**Table of formation energy, density and volume per atom for crystals of three elements**

The formation energy, density and volume per atom of 9 crystals of three elements were calculated with WC. The program was SIESTA. The results are in the table.

| crystal | structure | formation energy (eV/atom) | density (g/cm³) | volume per atom (Å³) |
|---|---|---|---|---|
| Na4LiF5 | R-3m | -2.8237 | 2.7 | 11.76 |
| Ge2Sb2Te5 | Cm | -0.0594 | 6.2 | 30.76 |
| Sr6Ca3La5 | Pm | 0.0926 | 3.8 | 41.38 |
| Al3GaRu2 | C2 | -0.6231 | 7.0 | 13.88 |
| Ga6SbAs5 | Cm | -0.2652 | 5.3 | 24.04 |
| Zn2TeSe | P4/mmm | -0.2447 | 6.7 | 21.05 |
| BaGeO3 | P2_12_12_1 | -2.3559 | 5.1 | 16.80 |
| MoTeO6 | P4mm | -1.0916 | 4.6 | 14.39 |
| AlNiCu2 | F-43m | -0.3011 | 7.5 | 11.70 |

Sr6Ca3La5 has the largest volume per atom in the table, 41.38 Å³. The smallest volume per atom belongs to AlNiCu2, with 11.70 Å³. Sort the crystals by formation energy. The volume per atom then mostly grows as well. So a higher formation energy tends to mean a larger volume per atom. Compare AlNiCu2 and BaGeO3. The formation energy is higher for AlNiCu2, -0.3011 eV/atom against -2.3559 eV/atom. Still, the volume per atom of AlNiCu2 is smaller, 11.70 Å³ against 16.80 Å³.